# Values of maximum shift of a host atom and outward shift of the neighbours across point defects in crystals that contain nickel

For this entry we calculated the maximum shift of a host atom and outward shift of the neighbours of 15 point defects in crystals that contain nickel, using PET-OMat-S as implemented in UPET 0.3.1.

| crystal | crystal structure | defect | max. shift of a host atom (Å) | mean outward shift of neighbours (Å) |
|---|---|---|---|---|
| CoNi3Si8 | Pm-3m | Si-on-Ni antisite, cell of 24 atoms | 0.10 | 0.10 |
| MgTi2NiO6 | R3 | Ti-on-Ni antisite, cell of 40 atoms | 0.07 | -0.06 |
| Al3CoNiRh | Immm | Co vacancy (site 1 of 2), cell of 23 atoms | 0.10 | -0.08 |
| CsRbNi2Cl6 | P-6m2 | Cl vacancy (site 2 of 2), cell of 29 atoms | 0.21 | 0.17 |
| Ni2Pt | Immm | Ni vacancy, cell of 26 atoms | 0.06 | -0.02 |
| NiPdGe | Pmn2_1 | Pd vacancy (site 2 of 2), cell of 23 atoms | 0.30 | -0.09 |
| Ni7Sn4 | P-6m2 | Ni-on-Sn antisite (11-fold site), cell of 33 atoms | 0.16 | -0.10 |
| NiSbO3 | R3 | Sb vacancy (site 2 of 2), cell of 39 atoms | 0.31 | 0.02 |
| SrHfNi2Sb2 | R3m | Sb-on-Hf antisite, cell of 24 atoms | 0.10 | -0.01 |
| CoNi3 | Cmmm | Ni-on-Co antisite, cell of 32 atoms | 0.01 | 0.01 |
| Al2CoNi | P2_1 | Ni-on-Co antisite, cell of 32 atoms | 0.02 | 0.01 |
| MnInNi2 | Heusler | Mn-on-Ni antisite, cell of 32 atoms | 0.05 | 0.05 |
| Co3NiSi8 | Pm-3m | Si-on-Co antisite, cell of 24 atoms | 0.15 | 0.15 |
| TiAlNi6 | P4/mmm | Ti vacancy, cell of 31 atoms | 0.07 | -0.05 |
| Al5Ni4Cu | P4/m | Al-on-Ni antisite, cell of 30 atoms | 0.14 | 0.12 |

The maximum shift of a host atom ranges from 0.01 Å for the Ni-on-Co antisite in CoNi3 up to 0.31 Å for the Sb vacancy in NiSbO3. Plotting the maximum shift of a host atom against the outward shift of the neighbours for this set gives no clear pattern.